For each of 17 point defects in crystals that contain carbon, we calculated the distance to the site's neighbours and change in volume per atom with PET-OMat-S, using UPET 0.3.1, and the results are collected in the table below.

```
crystal	crystal structure	defect	mean distance to neighbours (Å)	change in volume (%)
Si2GeC	R3m	P-doped, cell of 28 atoms	2.39	5.295
Ge3C	P-4m2	Al-doped, cell of 32 atoms	2.40	4.637
Si5Ge2SnC4	P3m1	As-doped, cell of 36 atoms	2.39	4.514
Si7C	Amm2	As-doped, cell of 32 atoms	2.50	4.064
HfTiC2	R-3m	P-doped, cell of 28 atoms	2.42	3.224
TiSiC2	Cm	P-doped, cell of 40 atoms	2.26	2.470
ZrSiC2	P6_3mc	La-doped, cell of 32 atoms	2.37	2.358
HfTi2Si3C6	P31m	16.7% B	2.12	1.699
Zr5Si2C3	R-3m	Al-doped, cell of 30 atoms	2.92	1.092
GePb2C	R3m	25% N	2.44	1.044
Si2GeSnC2	P3m1	Al-doped, cell of 24 atoms	2.15	0.650
TaNbC2	R-3m	Sc-doped, cell of 32 atoms	2.28	0.434
Ti3InC	Pm-3m	4.17% Ta	2.17	0.271
ZrCdSeC	P3m1	Hf-doped, cell of 36 atoms	1.99	-0.017
Al2TeC	R3m	Si-doped, cell of 64 atoms	1.83	-0.057
GeSn6C5	P3m1	Ga-doped, cell of 36 atoms	1.95	-1.544
SiGe5C2	R3m	B-doped, cell of 32 atoms	2.06	-3.412
```

The change in volume per atom follows the distance to the site's neighbours fairly well here. In most pairs of crystals, the one with the larger distance to the site's neighbours also has the larger change in volume per atom. Look at Al-doped Zr5Si2C3 and P-doped Si2GeC to see that the rule is not strict: Al-doped Zr5Si2C3 has a larger distance to the site's neighbours (2.92 Å against 2.39 Å), but a smaller change in volume per atom (1.092 % against 5.295 %).